This section reports the minimum optical phonon frequency, density and volume per atom of 13 crystals of space group P3m1. The values were calculated with VASP 6.6.1, using rev-vdW-DF2.

| crystal | min. optical phonon at Γ (cm⁻¹) | density (g/cm³) | volume per atom (Å³) |
|---|---|---|---|
| BAs | 30.1 | 3.889 | 18.30 |
| B2SeC | 166.4 | 4.268 | 10.95 |
| GePbCO | 33.6 | 7.875 | 16.23 |
| TiWTe3Se | 21.6 | 7.660 | 25.05 |
| HfPtSe2S2 | 26.6 | 7.565 | 21.79 |
| B2CO | 276.4 | 2.762 | 7.46 |
| BaSnCO | 63.3 | 5.688 | 20.73 |
| SrSnCO | 80.7 | 5.110 | 19.04 |
| HfTiS4 | -95.5 | 4.714 | 20.82 |
| GaInN2 | 103.4 | 6.452 | 13.68 |
| Ag2PbAsI | 29.6 | 7.484 | 27.72 |
| SnPbCS | 17.6 | 6.461 | 23.77 |
| WMoTeSe3 | 24.9 | 8.215 | 21.71 |

Of the crystals listed, B2CO has the highest minimum optical phonon frequency, 276.4 cm⁻¹, and HfTiS4 has the lowest minimum optical phonon frequency, -95.5 cm⁻¹. An inverse relation between minimum optical phonon frequency and volume per atom is observed: a higher minimum optical phonon frequency mostly goes with a smaller volume per atom. Compare Ag2PbAsI and HfTiS4: the minimum optical phonon frequency is higher for Ag2PbAsI (29.6 cm⁻¹ against -95.5 cm⁻¹), whereas the volume per atom of Ag2PbAsI is larger (27.72 Å³ against 20.82 Å³). This does not follow the tendency. The 3 crystals that contain boron have a mean minimum optical phonon frequency of 157.6 cm⁻¹, against 30.6 cm⁻¹ for the rest. For BAs and Ag2PbAsI, the minimum optical phonon frequencies agree closely (30.1 cm⁻¹ and 29.6 cm⁻¹), while the volume per atom is 18.30 Å³ for the first and 27.72 Å³ for the second.

The phonon frequencies are tabulated with imaginary values given as negative numbers. Any negative value therefore means that the structure is not stable in this form.